Minimum direct gap, electron affinity and ionisation energy of films with (11-20) faces: calculated values

The minimum direct gap, electron affinity and ionisation energy of 7 films with (11-20) faces were obtained from HISS+SOC calculations performed with the unnamed plane-wave code and are collected in the table. Structural relaxation had been performed with HSE06 before the calculations reported here.

| crystal | crystal structure | film | minimum direct gap (eV) | electron affinity (eV) | ionisation energy (eV) |
|---|---|---|---|---|---|
| BaNiF6(11-20) | R-3m | 11.0 Å | 4.726 | 6.718 | 11.444 |
| CdSnO3(11-20) | R3c | 8.3 Å | 3.082 | 4.991 | 8.073 |
| GaCdSbSe(11-20) | R3m | 10.8 Å | 1.855 | 3.656 | 5.511 |
| ScInSe2(11-20) | R3m | 9.6 Å | 1.514 | 3.637 | 5.151 |
| Zn4CdTeSe4(11-20) | R3m | 8.2 Å | 2.652 | 3.491 | 6.143 |
| InBiO3(11-20) | R3c | 11.7 Å | 3.984 | 3.275 | 7.251 |
| Hf2CN4(11-20) | P-3m1 | 8.8 Å | 3.621 | 2.502 | 5.958 |

Of all entries, BaNiF6(11-20) has the largest minimum direct gap and ScInSe2(11-20) the smallest, with 4.726 eV and 1.514 eV respectively. A larger minimum direct gap is, in most cases, accompanied by a higher ionisation energy. InBiO3(11-20) goes against this: its minimum direct gap is larger than that of CdSnO3(11-20) (3.984 eV against 3.082 eV), yet its ionisation energy is lower (7.251 eV against 8.073 eV). The 3 crystals that contain selenium have a mean minimum direct gap of 2.007 eV, while the mean for the others is 3.853 eV.